# Results for crystals that contain titanium: formation energy and density

The following 16 crystals that contain titanium were calculated with PET-OMat-S in UPET 0.3.1, and the table gives their formation energy and density. The mean atomic mass is not a calculated quantity. It follows directly from the chemical formula.

```
crystal       structure  formation energy (eV/atom)  density (g/cm³)  mean atomic mass (u)
TiPt             P4/nmm                       -0.80            12.40                121.47
Y2Zr3Hf2Ti         Fmm2                        0.12             7.36                107.04
HfTi3          P6_3/mmc                        0.02             7.17                 80.52
HfTiTaN3           P3m1                       -1.51            11.61                 74.89
Hf2TiN3            P2/m                       -1.79            11.16                 74.48
Hf3Ti3Al2C4       P-3m1                       -0.80             7.65                 65.09
Hf2Ti3Nb3Si8       Pmm2                       -0.43             6.45                 62.75
TiRu2MoN2          P4mm                        0.12             8.61                 62.33
ZrTi2VSi6Ge2         C2                       -0.46             5.11                 45.97
Ti4Si3Ge             R3                       -0.52             4.66                 43.54
TiNiSi2          P4/mmm                       -0.50             5.27                 40.68
Zr2Ti3N5           Immm                       -1.75             6.15                 39.61
HfTiAl3C4         P-6m2                       -0.48             5.76                 39.48
Ti2NbVCr2N6        P3m1                       -1.06             6.27                 35.63
TiAl2              Cmmm                       -0.44             3.54                 33.94
Ti2CrB2          P4/mbm                       -0.66             5.25                 33.87
```

There is a tendency for the density to be higher in crystals whose mean atomic mass is higher, with some exceptions. ZrTi2VSi6Ge2 and Ti2NbVCr2N6 do not follow this tendency. ZrTi2VSi6Ge2 has the higher mean atomic mass (45.97 u against 35.63 u), but its density (5.11 g/cm³) is lower than that of Ti2NbVCr2N6 (6.27 g/cm³).

Density is mean atomic mass over volume per atom. The mean atomic mass of ZrTi2VSi6Ge2 is higher than that of Ti2NbVCr2N6, but the volume per atom is larger, 14.93 Å³ against 9.43 Å³, and this makes ZrTi2VSi6Ge2 the less dense crystal. A further exception is Y2Zr3Hf2Ti. Its mean atomic mass is higher than that of Hf2TiN3 (107.04 u against 74.48 u), yet its density is lower (7.36 g/cm³ against 11.16 g/cm³). Y2Zr3Hf2Ti has heavier atoms than Hf2TiN3 and is still less dense. The larger volume per atom explains this: 24.16 Å³ against 11.08 Å³, with density equal to mean atomic mass divided by volume per atom. The density ranges from 3.54 g/cm³ for TiAl2 to 12.40 g/cm³ for TiPt.

It is not shown here that all of these crystals are obtainable. Several may exist only on paper.